The mean nearest-neighbour distance and density of crystals of space group Amm2 from calculation

Gathered in the table are 9 crystals of space group Amm2, together with their mean nearest-neighbour distance and density as calculated with VASP using r2SCAN. Mean atomic masses are included for reference and follow from the formulas rather than from any calculation.

<table>
<tr><th>crystal</th><th>mean nearest-neighbour distance (Å)</th><th>density (g/cm³)</th><th>mean atomic mass (u)</th></tr>
<tr><td>CsCN</td><td>1.8711</td><td>3.440</td><td>52.98</td></tr>
<tr><td>Si3Ge4Sn</td><td>2.4259</td><td>4.452</td><td>61.69</td></tr>
<tr><td>Cs4Au4I3Br9</td><td>2.8024</td><td>5.463</td><td>120.97</td></tr>
<tr><td>ScGe2BiO6</td><td>1.9838</td><td>5.707</td><td>49.52</td></tr>
<tr><td>BaLaAuSi3</td><td>2.7033</td><td>6.328</td><td>92.91</td></tr>
<tr><td>TaNbV4N6</td><td>2.0874</td><td>8.376</td><td>46.81</td></tr>
<tr><td>ZrWSi2Ge2</td><td>2.7215</td><td>8.430</td><td>79.42</td></tr>
<tr><td>TaWMo2P4</td><td>2.4626</td><td>9.559</td><td>85.07</td></tr>
<tr><td>Ni4Pt2Si3</td><td>2.3153</td><td>10.482</td><td>78.80</td></tr>
</table>

CsCN has the smallest mean nearest-neighbour distance in the table, 1.8711 Å, whereas that of Cs4Au4I3Br9, 2.8024 Å, is the largest. On the whole, the mean atomic mass and the mean nearest-neighbour distance rise together: where the mean atomic mass is higher, the mean nearest-neighbour distance is usually larger too. One departure from the trend concerns CsCN and TaNbV4N6. Although the mean atomic mass of CsCN is higher, at 52.98 u compared with 46.81 u, its mean nearest-neighbour distance is smaller, 1.8711 Å against 2.0874 Å.